This entry collects Drude plasma energy, mean nearest-neighbour distance and product of resistivity and mean free path of 9 crystals of space group Fmmm. We calculated everything with PBEsol, using VASP.

<table>
<tr><th>crystal</th><th>Drude plasma energy (eV)</th><th>mean nearest-neighbour distance (Å)</th><th>resistivity × mean free path (×10⁻¹⁶ Ω m²)</th></tr>
<tr><td>TaNbSi</td><td>3.17</td><td>2.59</td><td>19.03</td></tr>
<tr><td>ZrMoSi</td><td>3.60</td><td>2.60</td><td>14.10</td></tr>
<tr><td>HfMoSi</td><td>3.69</td><td>2.60</td><td>13.56</td></tr>
<tr><td>TiW4</td><td>6.51</td><td>2.72</td><td>8.16</td></tr>
<tr><td>Al2Mo</td><td>6.58</td><td>2.66</td><td>7.83</td></tr>
<tr><td>TaW4</td><td>6.86</td><td>2.73</td><td>9.38</td></tr>
<tr><td>NbW2</td><td>7.36</td><td>2.73</td><td>8.28</td></tr>
<tr><td>Ta2Mo</td><td>7.91</td><td>2.71</td><td>5.64</td></tr>
<tr><td>Nb2Mo</td><td>8.15</td><td>2.72</td><td>5.78</td></tr>
</table>

On the whole, crystals with a larger mean nearest-neighbour distance also have a higher Drude plasma energy, though not every pair follows this. Not every pair follows it. For TaW4 the mean nearest-neighbour distance is 2.73 Å and for Ta2Mo it is 2.71 Å, but the Drude plasma energy of TaW4 (6.86 eV) is lower than that of Ta2Mo (7.91 eV).